### Films with (100) faces that contain germanium: electron affinity and band gap

The table below lists electron affinity and band gap for 15 films with (100) faces that contain germanium. All values were calculated with HSE06@PBE in GPAW. Before these calculations, the structures were relaxed with r2SCAN.

| crystal | crystal structure | film | electron affinity (eV) | band gap (eV) |
|---|---|---|---|---|
| Li2GePbS4(100) | I-42m | 16.2 Å | 4.0 | 2.73 |
| Si3Ge(100) | Pmn2_1 | 7.8 Å, H-capped | 2.8 | 2.37 |
| SiGe5(100) | I-4m2 | 8.0 Å, H-capped | 3.0 | 1.83 |
| ZrSiGe2O8(100) | Cmmm | 9.3 Å | 5.4 | 2.73 |
| BaLi2GeS4(100) | I-42m | 16.7 Å | 3.6 | 3.23 |
| SiGe2(100) | Imma | 4.0 Å, H-capped | 2.5 | 2.86 |
| Li2GeO3(100) | Cmc2_1 | 14.5 Å | 1.9 | 5.65 |
| SiGe3(100) | C2/m | 19.5 Å, H-capped | 3.4 | 1.25 |
| Si2Ge(100) | Imm2 | 7.8 Å, H-capped | 3.1 | 1.89 |
| SiGeO4(100) | Cmmm | 12.1 Å | 4.6 | 4.87 |
| Si2Ge3Sn(100) | I-4m2 | 6.1 Å, H-capped | 3.1 | 1.68 |
| SiGe(100) | Ama2 | 9.8 Å, H-capped | 3.2 | 1.60 |
| GeSnO4(100) | I-4m2 | 7.8 Å | 4.8 | 3.27 |
| SiGe4(100) | C2/m | 11.5 Å, H-capped | 3.3 | 1.57 |
| ZrGeO4(100) | Cmmm | 13.1 Å | 6.2 | 2.81 |

For electron affinity, ZrGeO4(100) is at the top with 6.2 eV. Li2GeO3(100) is at the bottom with 1.9 eV. Electron affinity and band gap don't seem to be related here in any clear way. The mean electron affinity is 4.6 eV for the 5 crystals that contain oxygen. It is 3.2 eV for all others.